Listed below are 7 crystals of space group P4/nmm that contain copper with their formation energy, mean nearest-neighbour distance, density of states near the Fermi level and density. The values were calculated in VASP at the PBEsol level.

| crystal | formation energy (eV/atom) | mean nearest-neighbour distance (Å) | DOS within 0.2 eV of the Fermi level (states/eV per atom) | density (g/cm³) |
|---|---|---|---|---|
| NiCu | 0.0151 | 2.4511 | 1.085 | 9.382 |
| Cu3Mo2 | 0.1770 | 2.5495 | 0.631 | 9.794 |
| InCu2 | 0.0419 | 2.5612 | 0.371 | 8.774 |
| ZrCuSiAs | -0.6908 | 2.5721 | 0.179 | 6.792 |
| Ta2Cu3 | 0.0851 | 2.5798 | 0.743 | 13.137 |
| TiCuW | -0.1308 | 2.6203 | 0.510 | 11.401 |
| LaCuPS | -1.1020 | 2.6253 | 0.223 | 6.001 |

The density of states near the Fermi level tended to follow the density. Crystals whose density was higher generally showed a higher density of states near the Fermi level. The tendency did not hold for TiCuW and NiCu. TiCuW had a density of 11.401 g/cm³ and a density of states near the Fermi level of 0.510 states/eV per atom, while NiCu had 9.382 g/cm³ and 1.085 states/eV per atom, so the higher density came with the lower density of states near the Fermi level. No crystal in the table had a density above that of Ta2Cu3, which was 13.137 g/cm³, or below that of LaCuPS, which was 6.001 g/cm³.